For 9 crystals of space group P3m1, the volume per atom and formation energy were calculated with PBE+D3(BJ) in CP2K. The values are collected in the following table. The mean atomic mass requires no calculation, since it is determined by the formula alone. Not all of these crystals are necessarily accessible in practice. The calculations do not address this, and some exist only on paper.

```
crystal,mean atomic mass (u),volume per atom (Å³),formation energy (eV/atom)
ZnHgTeS,106,26.9,-0.26
Hg3Te2Se,156,33.7,-0.10
AlIn2SbN2,68,18.2,-0.30
Cu2TeSe,83,22.0,-0.02
In3As2P,88,27.8,-0.19
Bi5SbS6,113,26.5,-0.36
ZnHgNCl,79,21.3,0.11
In6PN5,66,17.4,0.07
GaInSbN,80,22.0,0.11
```

The table shows a tendency for the volume per atom to be larger in crystals whose mean atomic mass is higher. The trend does not hold for Bi5SbS6 and In3As2P. Although the mean atomic mass of Bi5SbS6 is higher, at 113 u compared with 88 u, its volume per atom is smaller: 26.5 Å³ against 27.8 Å³. Splitting the table by whether the crystals contain nitrogen gives a mean volume per atom of 19.7 Å³ for those 4 and 27.4 Å³ for the rest. With 33.7 Å³, the volume per atom of Hg3Te2Se is the largest in the table. That of In6PN5, 17.4 Å³, is the smallest.